**The minimum direct gap, mean nearest-neighbour distance and density of crystals that contain zirconium compared**

The minimum direct gap, mean nearest-neighbour distance and density of 11 crystals that contain zirconium were calculated with r2SCAN in VASP 6.6.1, and the results are collected in the following table. The mean atomic mass in the table is not a result of the calculations but follows directly from the formula.

```
crystal       structure  mean atomic mass (u)  minimum direct gap (eV)  mean nearest-neighbour distance (Å)  density (g/cm³)
Zr2HfTiO8          Cmmm                    45                    3.009                                2.022             6.12
ZrSnS4               Pc                    56                    0.996                                2.554             4.40
Sr2ZrHfO6          C2/m                    54                    4.439                                2.164             6.52
ZrHf3S8           P-42m                    74                    1.241                                2.508             6.01
Zr3SnPb2O9        P-3m1                    63                    2.629                                2.193             7.26
ZrHfSn2S8          C2/m                    64                    0.748                                2.552             4.46
BaZr2PbO6         I-42m                    62                    3.908                                2.230             7.13
Zr3HfSe8             P1                    90                    1.055                                2.668             6.34
ZrGeSn2Se4S4         C2                    70                    1.715                                2.378             3.90
SrZr2PbO6         I-42m                    57                    3.898                                2.204             6.77
ZrGeO4             Pmmm                    38                    1.628                                1.968             5.59
```

Of all the crystals in the table, Zr3HfSe8 has the largest mean nearest-neighbour distance, 2.668 Å, and ZrGeO4 the smallest, 1.968 Å. The mean atomic mass and the mean nearest-neighbour distance tend to rise together: where the mean atomic mass is higher, the mean nearest-neighbour distance is usually larger too. Zr3SnPb2O9 and ZrSnS4 go against this tendency. Zr3SnPb2O9 has the higher mean atomic mass (63 u against 56 u), yet its mean nearest-neighbour distance is smaller: 2.193 Å against 2.554 Å.